### A table of crystals of space group Fm-3m and their density of states near the Fermi level and maximum atomic spin moment

This table collects 6 crystals of space group Fm-3m together with their density of states near the Fermi level and maximum atomic spin moment. The values come from calculations with LDA, run in GPAW. The crystal structures themselves come from an earlier relaxation with r2SCAN, a separate method. You do not need a calculation for the mean atomic mass: it comes straight from the formula.

```
crystal   DOS within 0.2 eV of the Fermi level (states/eV per atom)  max. spin moment of an atom (μB)  mean atomic mass (u)
K2TaRuO6                                                      0.547                             0.000                    46
K2HfRuO6                                                      0.498                             0.000                    45
HfTiCl6                                                       0.657                             1.216                    55
HfTiBr6                                                       0.668                             1.238                    88
HfTiF6                                                        0.703                             1.375                    43
Cs2MoBr6                                                      0.699                             1.549                    93
```

- For HfTiF6 1.375 μB, HfTiCl6 1.216 μB, HfTiBr6 1.238 μB, where one element moves down its group and the rest stays the same, the maximum atomic spin moment does not follow a single direction.
- As a general tendency, the maximum atomic spin moment is larger where the density of states near the Fermi level is higher.
- HfTiF6 and Cs2MoBr6 go against this. With 0.703 states/eV per atom, HfTiF6 has the higher density of states near the Fermi level (for Cs2MoBr6 it is 0.699 states/eV per atom), but the maximum atomic spin moment of HfTiF6, 1.375 μB, is smaller than that of Cs2MoBr6, 1.549 μB.
- We can split the table into two groups: 3 crystals that contain titanium, with a mean maximum atomic spin moment of 1.276 μB, and the rest, with a mean of 0.516 μB.